Linear thermal expansion coefficient at 300 K and elastic constant C44 of crystals of two elements

For 10 crystals of two elements, the linear thermal expansion coefficient at 300 K and elastic constant C44 below were calculated with PET-OMAD-S in UPET.

| crystal | structure | linear thermal expansion at 300 K (×10⁻⁶/K) | C44 (GPa) |
|---|---|---|---|
| LuPt3 | Cu3Au type | 10 | 113 |
| InAg3 | Cu3Au type | 16 | 32 |
| MgO | zinc blende | 5 | 78 |
| ScPd3 | Cu3Au type | 10 | 83 |
| LiTl | CsCl type | 37 | 24 |
| YPd3 | Cu3Au type | 13 | 70 |
| NaAg2 | cubic Laves | 19 | 29 |
| PtRu3 | Cu3Au type | 8 | 223 |
| In2Pt | antifluorite | 12 | 28 |
| SiC | P-6m2 | 4 | 81 |

Elastic constant C44 and linear thermal expansion coefficient at 300 K mostly move in opposite directions here. One exception: LuPt3 has a higher elastic constant C44 than MgO (113 GPa against 78 GPa), while its linear thermal expansion coefficient at 300 K is larger (10 ×10⁻⁶/K against 5 ×10⁻⁶/K).